For this table we calculated the maximum gap near the Fermi level, change in volume per atom and distance to the site's neighbours of 17 chlorine-doped crystals, using r2SCAN as implemented in the unnamed code.

| crystal | crystal structure | defect | max. gap near the Fermi level (eV) | change in volume (%) | mean distance to neighbours (Å) |
|---|---|---|---|---|---|
| CsAg3S2 | C2/m | Cl-doped, cell of 36 atoms | 0.4 | 0.6 | 2.97 |
| HfCu2Se3 | C2/m | Cl-doped, cell of 24 atoms | 0.8 | 0.3 | 2.88 |
| Ga2TeS2 | I4_1md | Cl-doped, cell of 30 atoms | 1.3 | 1.5 | 2.87 |
| ZnInAsTe | R3m | Cl-doped, cell of 28 atoms | 0.6 | 0.5 | 2.77 |
| ScZrAgS4 | Imma | Cl-doped, cell of 28 atoms | 1.0 | 0.3 | 2.76 |
| CuInS2 | I-42d | Cl-doped, cell of 32 atoms | 0.2 | 2.3 | 2.76 |
| CdCuAgSnSe4 | I-4 | Cl-doped, cell of 40 atoms | 0.3 | 0.6 | 2.73 |
| Cu2ZnSnSe4 | I-4 | Cl-doped, cell of 40 atoms | 0.3 | 0.6 | 2.62 |
| RuS2 | Pa-3 | Cl-doped, cell of 48 atoms | 0.5 | 0.4 | 2.45 |
| MgZn3O4 | P3m1 | Cl-doped, cell of 32 atoms | 1.6 | 4.4 | 2.40 |
| ZnO | wurtzite | Cl-doped, cell of 36 atoms | 1.2 | 3.9 | 2.40 |
| SrTiO3 | P4/mmm | Cl-doped, +1.5% biaxial strain in the (001) plane, cell of 30 atoms | 2.3 | 4.4 | 2.37 |
| K6Si2O7 | P2_1/c | Cl-doped, cell of 30 atoms | 3.7 | 8.0 | 2.36 |
| VAg3O4 | C2/c | Cl-doped, cell of 32 atoms | 0.9 | 4.1 | 2.27 |
| Ni2SiO4 | spinel | Cl-doped, cell of 28 atoms | 1.9 | 5.1 | 2.12 |
| Ag2HgSiSe2S2 | C2 | Cl-doped, cell of 32 atoms | 0.4 | 3.3 | 2.11 |
| La2Si2O7 | P2_1/m | Cl-doped, cell of 44 atoms | 4.6 | 2.2 | 2.09 |

Crystals with a larger change in volume per atom tend to have a smaller distance to the site's neighbours, though not in every case. The trend does not hold for Cl-doped MgZn3O4 and Cl-doped La2Si2O7. Cl-doped MgZn3O4 has a larger change in volume per atom than Cl-doped La2Si2O7 (4.4 % and 2.2 %). Its distance to the site's neighbours of 2.40 Å is still larger than the 2.09 Å of Cl-doped La2Si2O7. Cl-doped Ga2TeS2 and Cl-doped RuS2 form another exception. The change in volume per atom of Cl-doped Ga2TeS2 is 1.5 % and that of Cl-doped RuS2 is 0.4 %, so Cl-doped Ga2TeS2 has the larger change in volume per atom of the two. Its distance to the site's neighbours, however, is larger: 2.87 Å for Cl-doped Ga2TeS2 against 2.45 Å for Cl-doped RuS2. Of the crystals in the table, 4 contain silicon. Their mean distance to the site's neighbours is 2.17 Å, while the rest average 2.63 Å. Among the crystals in the table, Cl-doped CsAg3S2 has the largest distance to the site's neighbours at 2.97 Å, and Cl-doped La2Si2O7 has the smallest at 2.09 Å.